## Results for crystals that contain zirconium: density and mean nearest-neighbour distance

Using Quantum ESPRESSO 7.5 at the PBE level, I obtained the density and mean nearest-neighbour distance of 19 crystals that contain zirconium, as listed below.

| crystal | structure | density (g/cm³) | mean nearest-neighbour distance (Å) |
|---|---|---|---|
| ZrAl | P4/mmm | 5.086 | 2.994 |
| ZrAl3 | Cu3Au type | 4.138 | 2.902 |
| Zr4CoHg | I422 | 8.479 | 2.808 |
| ZrSi2 | Cmcm | 4.860 | 2.583 |
| Zr2TiMoSi4 | Pm | 5.638 | 2.535 |
| ZrHf2N2 | R3m | 11.122 | 2.280 |
| ZrHf4N5 | I4/mmm | 12.322 | 2.265 |
| CaZr2SnO6 | P4/mmm | 5.057 | 2.240 |
| BaSrZr2O6 | I-42m | 5.703 | 2.237 |
| Zr2AuBiO6 | P4/mmm | 8.090 | 2.223 |
| ZrWMo2N4 | P-3m1 | 10.234 | 2.186 |
| ZrSiGeC | R3m | 4.487 | 2.102 |
| ZrHfO4 | P2_1 | 7.775 | 2.088 |
| ZrNbO4 | Pc | 5.970 | 2.078 |
| ZrO2 | P4_2/nmc | 5.907 | 2.078 |
| ZrHfO4 | Pban | 8.074 | 2.074 |
| Zr2V3C2N3 | I4mm | 6.341 | 2.069 |
| ZrTaF6 | Fm-3m | 4.398 | 2.069 |
| ZrGeO4 | P-4m2 | 5.718 | 1.960 |

Sorting the crystals by mean nearest-neighbour distance does not bring their density into any recognisable order. The mean nearest-neighbour distance is nearly the same for ZrSiGeC and ZrHfO4 (Pban) (2.102 Å and 2.074 Å), yet their densities differ clearly: 4.487 g/cm³ and 8.074 g/cm³.